### Mean nearest-neighbour distance, density of states near the Fermi level and work function of films with (001) faces that contain silver

For 11 films with (001) faces that contain silver, the mean nearest-neighbour distance, density of states near the Fermi level and work function were calculated with PBEsol in GPAW 26.7.0 and collected in the table below.

| crystal | crystal structure | film | mean nearest-neighbour distance (Å) | DOS within 0.2 eV of the Fermi level (states/eV per atom) | work function (eV) |
|---|---|---|---|---|---|
| Ca3Ag2Au(001) | – | 14 Å, Au at the surface | 2.936 | 0.60 | 3.090 |
| CaAg(001) | Cmcm | 4.6 Å | 2.893 | 0.40 | 3.169 |
| Mg2Ag(001) | – | 10 Å, Mg at the surface | 2.812 | 0.32 | 3.429 |
| ZrAgGe(001) | I4/mmm | 7.2 Å | 2.740 | 0.37 | 3.855 |
| Li2CdAg3(001) | – | 14 Å, Cd at the surface | 2.747 | 0.38 | 4.105 |
| Ag4Au3Sn8(001) | – | 10 Å, Ag at the surface | 2.738 | 0.47 | 4.292 |
| Ag(001) | – | 8 Å, Ag at the surface | 2.842 | 0.29 | 4.362 |
| CuAg(001) | P2_1/m | 12.0 Å | 2.547 | 0.30 | 4.488 |
| CoAg(001) | – | 8 Å, Co at the surface | 2.631 | 1.62 | 4.535 |
| AgAu4(001) | C2/m | 18.4 Å | 2.838 | 0.30 | 5.055 |
| AgF(001) | rock salt | 12.2 Å | 2.435 | 0.45 | 5.544 |

- In most pairs of crystals, the one with the larger mean nearest-neighbour distance had the smaller work function.
- Not every pair followed it. AgAu4(001) had a larger mean nearest-neighbour distance than Ag4Au3Sn8(001) (2.838 Å against 2.738 Å), but a work function of 5.055 eV, which was larger than the 4.292 eV of Ag4Au3Sn8(001).
- The mean nearest-neighbour distance was largest for Ca3Ag2Au(001) and smallest for AgF(001), with values of 2.936 Å and 2.435 Å.